For 12 films with (100) faces, the density of states near the Fermi level and work function were calculated with PBE using GPAW, and the results are given below. The crystal structures were relaxed beforehand with PBEsol.

| crystal | crystal structure | film | DOS within 0.2 eV of the Fermi level (states/eV per atom) | work function (eV) |
|---|---|---|---|---|
| HfTiSi2(100) | Pmn2_1 | 3.7 Å | 0.71 | 4.13 |
| Co2C(100) | Pnnm | 8.6 Å | 1.30 | 4.69 |
| Ti2WSi6(100) | – | 8 Å, Si at the surface | 0.47 | 4.18 |
| TiTaSi2(100) | Immm | 7.1 Å | 0.65 | 4.02 |
| TiSi(100) | Pnma | 16.1 Å | 0.50 | 2.88 |
| Pd2SiGe(100) | Pmn2_1 | 7.0 Å | 0.35 | 4.55 |
| TiNiGe2(100) | Pmn2_1 | 7.7 Å | 0.59 | 4.28 |
| NiSi(100) | Pnma | 10.3 Å | 0.39 | 4.84 |
| IrO2(100) | rutile | 6.7 Å | 0.79 | 6.23 |
| PdPtSiGe(100) | Pmn2_1 | 3.6 Å | 0.57 | 4.74 |
| HfTiSiC(100) | Pmn2_1 | 4.6 Å | 0.60 | 3.44 |
| Ag2Pd(100) | C2/m | 4.2 Å | 0.43 | 4.49 |

Sorting the crystals by work function reveals no clear pattern in the density of states near the Fermi level. The 6 crystals that contain titanium have a mean work function of 3.82 eV, the others one of 4.92 eV. The work function hardly differs between Co2C(100) (4.69 eV) and PdPtSiGe(100) (4.74 eV), while the density of states near the Fermi level does: 1.30 states/eV per atom against 0.57 states/eV per atom.